Computed work function, density of states near the Fermi level and surface energy of selected films that contain germanium

Listed below are 6 films that contain germanium together with their work function, density of states near the Fermi level and surface energy. All values were obtained from PBE calculations performed in VASP.

```
crystal          crystal structure   film  work function (eV)  DOS within 0.2 eV of the Fermi level (states/eV per atom)  surface energy (J/m²)
W3Si5Ge(010)                  Imm2  4.9 Å                4.87                                                        0.5                    2.6
HfTiGe2(010)                  Amm2  7.6 Å                3.87                                                        0.8                    1.6
ZrHfGe2(100)                  Pmmn  7.9 Å                3.84                                                        0.5                    1.6
ZrPtGe2(100)                Pmn2_1  6.2 Å                4.35                                                        0.5                    1.1
SnGeSiC(11-20)                P3m1  5.6 Å                4.88                                                        0.4                    0.9
Si3Ge4Sn2C(010)               Imm2  7.9 Å                4.68                                                        0.4                    0.8
```

Across the table, the surface energy mostly rises with the density of states near the Fermi level, though not in every case. The tendency does not hold for HfTiGe2(010) and W3Si5Ge(010). Although the density of states near the Fermi level of HfTiGe2(010) is higher (0.8 states/eV per atom compared with 0.5 states/eV per atom), its surface energy, 1.6 J/m², is lower than that of W3Si5Ge(010), 2.6 J/m².